## The shear modulus and transverse speed of sound of crystals that contain tellurium

The table below lists the shear modulus and transverse speed of sound of 9 crystals that contain tellurium, all calculated with PBE in VASP.

| crystal | structure | shear modulus (GPa) | transverse speed of sound (km/s) |
|---|---|---|---|
| ZnHg2Te3 | Imm2 | 15.40 | 1.5 |
| CsKTe3 | Cmc2_1 | 6.04 | 1.2 |
| CdHg2Te3 | P3m1 | 12.84 | 1.4 |
| HgTe | rock salt | 16.26 | 1.3 |
| Mg2TeS | R3m | 15.56 | 2.3 |
| In2TeSe | P4/mmm | 21.22 | 1.8 |
| FeTeS | Pmn2_1 | 85.73 | 3.5 |
| InTlTe2 | I4/mcm | 10.64 | 1.2 |
| Zn4TeSeS2 | P3m1 | 27.12 | 2.4 |

Looking at the shear modulus, the two ends of the range are FeTeS at 85.73 GPa and CsKTe3 at 6.04 GPa. Crystals whose transverse speed of sound is higher mostly turn out to have a higher shear modulus as well. ZnHg2Te3 goes against this. Its transverse speed of sound is higher than that of HgTe (1.5 km/s against 1.3 km/s), yet its shear modulus is lower (15.40 GPa against 16.26 GPa). For the 3 crystals that contain sulfur, the average shear modulus comes to 42.80 GPa, against 13.73 GPa for the remaining crystals.